## Calculated mean nearest-neighbour distance and density for crystals that contain oxygen

The table below lists the mean nearest-neighbour distance and density of 11 crystals that contain oxygen, calculated with PBE in the unnamed plane-wave code. Volumes from PBE tend to be a little larger than measured ones, which makes the densities slightly too low.

| crystal | structure | mean nearest-neighbour distance (Å) | density (g/cm³) |
|---|---|---|---|
| AlHO2 | Pnma | 1.39 | 3.28 |
| YScO3 | R-3c | 2.11 | 4.76 |
| ScHg2SbO6 | Fm-3m | 2.16 | 8.32 |
| CrMoO6 | P4mm | 1.71 | 3.36 |
| BaBiO3 | C2/m | 2.29 | 7.68 |
| Zn2CdO3 | Cmc2_1 | 2.03 | 5.90 |
| K2TaNbO6 | P4/mmm | 2.18 | 5.70 |
| KTcO4 | I4_1/a | 1.92 | 3.04 |
| LaSc2GaO6 | R3 | 2.07 | 5.31 |
| NaLiO | I4/mmm | 2.03 | 1.72 |
| HfSn3O8 | I-42m | 2.04 | 7.77 |

The highest density in the set belongs to ScHg2SbO6 (8.32 g/cm³), and the lowest belongs to NaLiO (1.72 g/cm³). There is a broad tendency for the mean nearest-neighbour distance to follow the density, so that a higher density mostly comes with a larger mean nearest-neighbour distance. Not every pair follows it, however. For Zn2CdO3 the density is 5.90 g/cm³ and for YScO3 it is 4.76 g/cm³, so Zn2CdO3 has the higher density, but its mean nearest-neighbour distance of 2.03 Å is smaller than the 2.11 Å found for YScO3. The same pattern is broken again by HfSn3O8 and K2TaNbO6. Here HfSn3O8 shows the higher density (7.77 g/cm³, while K2TaNbO6 has 5.70 g/cm³), and still the mean nearest-neighbour distance of HfSn3O8, 2.04 Å, is smaller than the 2.18 Å of K2TaNbO6.